Below are the band gap and ionisation energy for 9 films that contain arsenic. I computed every value with PBE in CP2K 2026.2. All geometries come from an earlier relaxation with PBEsol.

```
crystal            crystal structure    film  band gap (eV)  ionisation energy (eV)
GaIn2SbAs2(11-20)               P3m1   8.6 Å           0.82                   4.735
In5SbAs2P2(100)                I-4m2   4.3 Å           1.12                   4.740
GaInAs2(11-20)                   R3m   4.2 Å           1.62                   5.035
Al2SbAs(11-20)                  P3m1   4.2 Å           1.71                   5.550
In3As2N(100)                    Imm2   4.0 Å           1.57                   5.223
Al6SbAs3P2(10-10)               P31m  12.0 Å           1.58                   5.346
SrCd2As2(10-11)                P-3m1   6.8 Å           0.74                   3.836
Ga2AsP(010)                       Cm   5.9 Å           0.95                   5.462
AlIn2Sb2As(100)                 Imm2   4.4 Å           1.28                   4.920
```

As a rough rule, a higher ionisation energy comes with a larger band gap in these crystals. One exception is Ga2AsP(010): its ionisation energy is higher than that of GaInAs2(11-20) (5.462 eV against 5.035 eV), yet its band gap is smaller (0.95 eV against 1.62 eV). Al2SbAs(11-20) has the highest ionisation energy in the table (5.550 eV), and SrCd2As2(10-11) has the lowest ionisation energy (3.836 eV).